### A computational survey of maximum zone-centre phonon frequency without LO shift, bulk modulus and mean nearest-neighbour distance in crystals of space group Pmmm

For 17 crystals of space group Pmmm, the table lists the maximum zone-centre phonon frequency without LO shift, bulk modulus and mean nearest-neighbour distance as computed with SevenNet-0. I ran all calculations in SevenNet 0.13.0.

```json
[
  {"crystal": "FeCoNiRe", "max. phonon at Γ, no LO shift (cm⁻¹)": 230.60, "bulk modulus (GPa)": 250, "mean nearest-neighbour distance (Å)": 2.539},
  {"crystal": "Ni7Pd", "max. phonon at Γ, no LO shift (cm⁻¹)": 302.24, "bulk modulus (GPa)": 218, "mean nearest-neighbour distance (Å)": 2.458},
  {"crystal": "Ti2SiSnO8", "max. phonon at Γ, no LO shift (cm⁻¹)": 814.38, "bulk modulus (GPa)": 216, "mean nearest-neighbour distance (Å)": 1.919},
  {"crystal": "Co2NiPd", "max. phonon at Γ, no LO shift (cm⁻¹)": 258.27, "bulk modulus (GPa)": 208, "mean nearest-neighbour distance (Å)": 2.461},
  {"crystal": "ZrGeO4", "max. phonon at Γ, no LO shift (cm⁻¹)": 846.30, "bulk modulus (GPa)": 192, "mean nearest-neighbour distance (Å)": 1.990},
  {"crystal": "MgHfB4", "max. phonon at Γ, no LO shift (cm⁻¹)": 724.72, "bulk modulus (GPa)": 184, "mean nearest-neighbour distance (Å)": 2.023},
  {"crystal": "BaSrHfTiO6", "max. phonon at Γ, no LO shift (cm⁻¹)": 757.83, "bulk modulus (GPa)": 165, "mean nearest-neighbour distance (Å)": 2.183},
  {"crystal": "VFeCoNi", "max. phonon at Γ, no LO shift (cm⁻¹)": 231.52, "bulk modulus (GPa)": 155, "mean nearest-neighbour distance (Å)": 2.454},
  {"crystal": "MnInNiRh", "max. phonon at Γ, no LO shift (cm⁻¹)": 220.91, "bulk modulus (GPa)": 143, "mean nearest-neighbour distance (Å)": 2.680},
  {"crystal": "MnFe2Ni5", "max. phonon at Γ, no LO shift (cm⁻¹)": 271.05, "bulk modulus (GPa)": 143, "mean nearest-neighbour distance (Å)": 2.454},
  {"crystal": "Fe3Co3Pb2C2", "max. phonon at Γ, no LO shift (cm⁻¹)": 469.26, "bulk modulus (GPa)": 141, "mean nearest-neighbour distance (Å)": 2.116},
  {"crystal": "NiAuPd4Sn2", "max. phonon at Γ, no LO shift (cm⁻¹)": 162.66, "bulk modulus (GPa)": 140, "mean nearest-neighbour distance (Å)": 2.804},
  {"crystal": "AlCoRh", "max. phonon at Γ, no LO shift (cm⁻¹)": 395.73, "bulk modulus (GPa)": 136, "mean nearest-neighbour distance (Å)": 2.505},
  {"crystal": "NiAgPd4Sn2", "max. phonon at Γ, no LO shift (cm⁻¹)": 166.98, "bulk modulus (GPa)": 136, "mean nearest-neighbour distance (Å)": 2.805},
  {"crystal": "Cu2AuPd6Sn3", "max. phonon at Γ, no LO shift (cm⁻¹)": 158.65, "bulk modulus (GPa)": 132, "mean nearest-neighbour distance (Å)": 2.771},
  {"crystal": "InNiCuAg", "max. phonon at Γ, no LO shift (cm⁻¹)": 195.79, "bulk modulus (GPa)": 117, "mean nearest-neighbour distance (Å)": 2.720},
  {"crystal": "Ti2INF2", "max. phonon at Γ, no LO shift (cm⁻¹)": 528.53, "bulk modulus (GPa)": 102, "mean nearest-neighbour distance (Å)": 2.160}
]
```

Crystals with a higher maximum zone-centre phonon frequency without LO shift tend to have a smaller mean nearest-neighbour distance. Compare AlCoRh and VFeCoNi. The maximum zone-centre phonon frequency without LO shift of AlCoRh is higher (395.73 cm⁻¹ against 231.52 cm⁻¹), but its mean nearest-neighbour distance is larger (2.505 Å against 2.454 Å), contrary to the tendency. BaSrHfTiO6 and Fe3Co3Pb2C2 form a further counterexample. Here BaSrHfTiO6 has the higher maximum zone-centre phonon frequency without LO shift, 757.83 cm⁻¹ compared with 469.26 cm⁻¹ for Fe3Co3Pb2C2, whereas its mean nearest-neighbour distance, 2.183 Å, is larger than the 2.116 Å found for Fe3Co3Pb2C2. I find the highest maximum zone-centre phonon frequency without LO shift for ZrGeO4 and the lowest for Cu2AuPd6Sn3, at 846.30 cm⁻¹ and 158.65 cm⁻¹ respectively. The 3 crystals that contain oxygen have a mean maximum zone-centre phonon frequency without LO shift of 806.17 cm⁻¹, against 308.35 cm⁻¹ for the rest.